## Results for films that contain germanium: work function and density of states near the Fermi level

The table below lists the work function and density of states near the Fermi level of 16 films that contain germanium, all calculated with PBE in CP2K 2026.2. Keep in mind that a different method, LDA, was used to relax the crystal structures before these calculations were done.

| crystal | crystal structure | film | work function (eV) | DOS within 0.2 eV of the Fermi level (states/eV per atom) |
|---|---|---|---|---|
| LaAlGe(110) | I4_1md | 4.5 Å | 3.4 | 0.30 |
| TiTaGe2(010) | Amm2 | 6.0 Å | 3.9 | 0.88 |
| HfTiSi3Ge(100) | C2 | 8.6 Å | 4.1 | 0.46 |
| AlNi3Ge2(100) | – | 8 Å, Al at the surface | 4.2 | 0.55 |
| NiPdGe2(010) | Pmc2_1 | 17.8 Å | 4.3 | 0.40 |
| NiPdSiGe(010) | Pmc2_1 | 17.7 Å | 4.3 | 0.38 |
| CoNiSiGe(010) | Pmc2_1 | 17.2 Å | 4.4 | 0.35 |
| WSiGe(010) | Cmmm | 4.0 Å | 4.5 | 0.96 |
| TaSiGe(010) | Fdd2 | 8.7 Å | 4.5 | 0.80 |
| Pt2SiGe(010) | Pmc2_1 | 11.9 Å | 4.6 | 0.42 |
| MnCrGe2(110) | Heusler | 8.2 Å | 4.6 | 0.63 |
| NiGe(010) | Pnma | 6.8 Å | 4.6 | 0.45 |
| MoSiGe(100) | Pmn2_1 | 6.7 Å | 4.7 | 0.34 |
| Ni2SiGe(001) | P2_1 | 4.6 Å | 4.7 | 0.42 |
| Si3Ge2C(100) | I-4m2 | 7.2 Å | 4.8 | 0.22 |
| Ni3SiGe2(100) | – | 8 Å, Si at the surface | 4.8 | 0.53 |

The density of states near the Fermi level and the work function seem to vary independently in this set of crystals, with no clear pattern linking them. The mean work function is 4.5 eV for the 10 crystals that contain silicon and 4.2 eV for all other crystals in the table.